Computed lattice parameter a and density of states near the Fermi level for crystals of space group I4/mmm

So we have 7 crystals of space group I4/mmm. For each, the table shows the lattice parameter a and density of states near the Fermi level, calculated with PBEsol+SOC. The code was VASP.

| crystal | a (Å) | DOS within 0.2 eV of the Fermi level (states/eV per atom) |
|---|---|---|
| TaAl3 | 3.83 | 0.153 |
| VAl3 | 3.74 | 0.205 |
| YIr2Si2 | 4.04 | 0.349 |
| TiAl3 | 3.82 | 0.437 |
| In | 3.44 | 0.438 |
| YPd2Si2 | 4.09 | 0.499 |
| Sn | 3.50 | 0.518 |

- The lattice parameter a doesn't tell you much about the density of states near the Fermi level here. They aren't related in any clear way.
- Compare TaAl3 and TiAl3. The lattice parameter a is almost the same, 3.83 Å and 3.82 Å. The density of states near the Fermi level isn't: 0.153 states/eV per atom against 0.437 states/eV per atom.
- Which crystal has the largest lattice parameter a? That's YPd2Si2, at 4.09 Å. The smallest belongs to In, at 3.44 Å.